Each row gives the calculated ionisation energy and minimum direct gap for one of 13 single layers. The calculations used LDA, run in Quantum ESPRESSO. The structures used here are those obtained by relaxation with r2SCAN+D3(BJ).

| crystal | ionisation energy (eV) | minimum direct gap (eV) |
|---|---|---|
| CdBr2 | 7.4 | 3.067 |
| Bi2S3 | 6.6 | 1.412 |
| Hf2TiS6 | 6.4 | 0.542 |
| PtO2 | 7.3 | 2.097 |
| ZrS2 | 6.6 | 1.579 |
| PbI2 | 6.6 | 2.738 |
| B2AsN | 5.4 | 1.137 |
| ScCl3 | 8.3 | 3.721 |
| TiZnAs2S8 | 6.1 | 0.382 |
| Tl2O | 5.1 | 0.838 |
| ZrBrN | 6.6 | 1.773 |
| ZrHfS4 | 6.6 | 1.089 |
| CdCl2 | 8.1 | 3.719 |

Crystals with a higher ionisation energy tend to have a larger minimum direct gap as well. An exception is Hf2TiS6. With a higher ionisation energy than B2AsN (6.4 eV and 5.4 eV), it has the smaller minimum direct gap (0.542 eV and 1.137 eV). For the 5 entries that contain sulfur, the mean minimum direct gap comes to 1.001 eV. For the rest it is 2.386 eV.